## Results for crystals that contain arsenic (shear modulus, band gap and bulk modulus)

The table lists 6 crystals that contain arsenic with their shear modulus, band gap and bulk modulus. Every value comes from my LDA calculations in GPAW.

| crystal | structure | shear modulus (GPa) | band gap (eV) | bulk modulus (GPa) |
|---|---|---|---|---|
| NiAs2 | C2/c | 54.49 | 0.290 | 99 |
| SrCaFe4As4 | Cmmm | 59.56 | 0.000 | 96 |
| Li3As | P6_3/mmc | 33.67 | 0.489 | 40 |
| GaInAs2 | P-4m2 | 33.82 | 0.000 | 68 |
| Al2AsP | Pmn2_1 | 44.21 | 1.237 | 83 |
| BaAgAs | P6_3/mmc | 35.05 | 0.000 | 58 |

As far as I can tell, knowing the shear modulus of a crystal in this set tells you little about its band gap.